Table of volume per atom and density for crystals of space group R-3

Below are the volume per atom and density of 12 crystals of space group R-3. The calculations used AM05 as implemented in VASP. The mean atomic mass is not a calculated result. It follows directly from the formula.

\begin{tabular}{lrrr}
\hline
crystal & mean atomic mass (u) & volume per atom (Å³) & density (g/cm³) \\
\hline
C & 12 & 5.5 & 3.6 \\
Al2O3 & 20 & 9.0 & 3.8 \\
AlInB2O6 & 26 & 9.2 & 4.7 \\
Si & 28 & 17.7 & 2.6 \\
LiNbO3 & 30 & 11.4 & 4.3 \\
Ga2O3 & 37 & 10.2 & 6.1 \\
CaLa2MnO6 & 47 & 12.9 & 6.1 \\
La2MnCoO6 & 49 & 11.3 & 7.2 \\
Ir3RuO8 & 67 & 9.5 & 11.7 \\
CaSnBi2O6 & 67 & 15.1 & 7.4 \\
Ge & 73 & 20.5 & 5.9 \\
Ba2TaBiO6 & 76 & 15.6 & 8.1 \\
\hline
\end{tabular}

Ge has the largest volume per atom in the table, 20.5 Å³, and C has the smallest volume per atom, 5.5 Å³. The mean atomic mass and the volume per atom tend to rise together: a higher mean atomic mass usually comes with a larger volume per atom. The tendency does not hold for Ir3RuO8 and Si. Although Ir3RuO8 has a higher mean atomic mass (67 u against 28 u), its volume per atom of 9.5 Å³ is smaller than the 17.7 Å³ of Si.